Here are 13 crystals that contain tin with their minimum direct gaps. None of these numbers were measured. They come from rSCAN calculations run in VASP. A separate method, PBEsol, was used earlier to relax the crystal structures. No calculation went into the mean atomic mass. The formula determines it.

```
crystal              minimum direct gap (eV)  mean atomic mass (u)
Si2SnO6 (C222)                           3.9                    30
Si3SnO8 (P2/m)                           3.7                    28
TiSnO4 (Pmn2_1)                          2.3                    38
GeSnCO (R3m)                             1.9                    55
SnO2 (rutile)                            1.6                    50
Tl2SnSe3 (P-1)                           1.0                   127
Ge3Sn3N8 (R-3m)                          0.9                    49
Li2WSnS6 (R3)                            0.8                    51
Si5Sn (P3m1)                             0.7                    43
SiSn (P6_3/mmc)                          0.5                    73
Sc2GeSnSb2S8 (C222)                      0.3                    56
SnPb6S7 (R-3)                            0.3                   113
GeSn4Te4Se (R3m)                         0.2                   114
```

Crystals with a larger minimum direct gap mostly have a lower mean atomic mass. The rule is not strict, though. Not every crystal fits. GeSnCO has a larger minimum direct gap than Si5Sn, 1.9 eV against 0.7 eV. Yet its mean atomic mass is higher, 55 u against 43 u. A further case involves Tl2SnSe3 and Sc2GeSnSb2S8. With a minimum direct gap of 1.0 eV, Tl2SnSe3 is ahead of Sc2GeSnSb2S8, which has 0.3 eV. But the mean atomic mass of Tl2SnSe3 comes to 127 u, and that of Sc2GeSnSb2S8 to 56 u. So the mean atomic mass of Tl2SnSe3 is higher. 5 crystals in the table contain oxygen. Their mean minimum direct gap is 2.7 eV. For the rest, it is 0.6 eV. The minimum direct gap ranges from 0.2 eV for GeSn4Te4Se up to 3.9 eV for Si2SnO6.